The table below lists the change in volume per atom and distance to the site's neighbours of 8 point defects in crystals that contain oxygen, all calculated with MACE-MPA-0+D3(BJ) in MACE.

| crystal | crystal structure | defect | change in volume (%) | mean distance to neighbours (Å) |
|---|---|---|---|---|
| Nb2O5 | C2/c | 8.33% V | -1.1 | 1.9441 |
| In2O3 | R-3c | Zn-doped, cell of 30 atoms | -0.9 | 2.1821 |
| SrTiO3 | P4/mmm | 25% V, +1.5% biaxial strain in the (001) plane | -0.5 | 1.9512 |
| ZnCdO2 | P3m1 | Al-doped, cell of 32 atoms | -0.4 | 1.8273 |
| ZrO2 | P2_1/c | Pt-doped, cell of 24 atoms | -0.3 | 2.1878 |
| BaTiO3 | R3m | Lu-doped, cell of 35 atoms | 2.2 | 2.1654 |
| AlGaO3 | R32 | Pb-doped, cell of 40 atoms | 3.4 | 2.1839 |
| Al2O3 | R-3c | 4.17% Br | 5.9 | 2.2718 |

Of all the crystals in the table, Al2O3 with 4.17% Br has the largest change in volume per atom, at 5.9 %, and Nb2O5 with 8.33% V has the smallest, at -1.1 %. As a rule of thumb, the change in volume per atom follows the distance to the site's neighbours here. A crystal whose distance to the site's neighbours is larger mostly has a change in volume per atom that is larger. One exception is Zn-doped In2O3. Its distance to the site's neighbours of 2.1821 Å is larger than the 1.8273 Å of Al-doped ZnCdO2, but its change in volume per atom, at -0.9 %, is smaller than that of Al-doped ZnCdO2, at -0.4 %. The crystals Zn-doped In2O3 and Pb-doped AlGaO3 have nearly the same distance to the site's neighbours, 2.1821 Å and 2.1839 Å, yet their change in volume per atom differs clearly: -0.9 % against 3.4 %.